The volume per atom, minimum direct gap and density shown here for 9 crystals that contain iodine were obtained by calculation, with r2SCAN+D4 as the method and VASP 6.6.1 as the program.

| crystal | volume per atom (Å³) | minimum direct gap (eV) | density (g/cm³) |
|---|---|---|---|
| BiSI (Pnma) | 31.447 | 2.140 | 6.5 |
| SbSeI (Pnma) | 32.431 | 1.712 | 5.6 |
| CdHgI2Br2 (Pmm2) | 37.271 | 1.862 | 5.4 |
| ZnCdI2Br2 (Pmm2) | 34.719 | 2.596 | 4.7 |
| Cs2IBr (P4/mmm) | 43.998 | 4.573 | 4.5 |
| MgI2 (CdI2 type) | 34.792 | 4.534 | 4.4 |
| BeI2 (Ibam) | 35.137 | 4.660 | 4.1 |
| CsRbIBr (P4/mmm) | 50.445 | 4.446 | 3.5 |
| K2IBr (P4/mmm) | 34.955 | 4.171 | 3.4 |

The minimum direct gap and the density tend to run against each other. Where the minimum direct gap is larger, the density is mostly lower. Cs2IBr does not fit this tendency: its minimum direct gap is larger than that of K2IBr (4.573 eV against 4.171 eV), yet its density is higher (4.5 g/cm³ against 3.4 g/cm³). A calculation of this kind does not establish that each crystal can be made, and some of these are known only on paper.